### Films with (001) faces: computed minimum direct gap and electron affinity

For 9 films with (001) faces, the minimum direct gap and electron affinity were obtained from PBEsol calculations carried out in GPAW, and the results are compiled below. The geometries used here were obtained from an earlier relaxation with r2SCAN.

```
crystal      crystal structure    film  minimum direct gap (eV)  electron affinity (eV)
NaI(001)             rock salt  12.8 Å                     3.68                   2.404
AlN(001)             rock salt   6.1 Å                     3.55                   1.461
HfO2(001)                 Pbca  10.1 Å                     3.35                   4.049
MgSiO3(001)               C2/c   9.8 Å                     3.15                   3.138
GeO2(001)             P4_12_12  10.8 Å                     2.28                   5.468
AgCl(001)            rock salt  16.6 Å                     2.10                   4.674
PbO2(001)               rutile   3.4 Å                     1.31                   6.321
AlSiP3(001)               Pnma   9.1 Å                     0.55                   4.820
PtSbAs(001)              P2_13   6.2 Å                     0.34                   4.610
```

With 6.321 eV, the electron affinity of PbO2(001) is the largest in the set. The smallest electron affinity, 1.461 eV, is calculated for AlN(001). A broad inverse correlation between minimum direct gap and electron affinity is observed, with a larger minimum direct gap mostly going together with a smaller electron affinity. An exception is provided by GeO2(001) and PtSbAs(001): GeO2(001) has the larger minimum direct gap (2.28 eV against 0.34 eV), yet its electron affinity is larger (5.468 eV against 4.610 eV).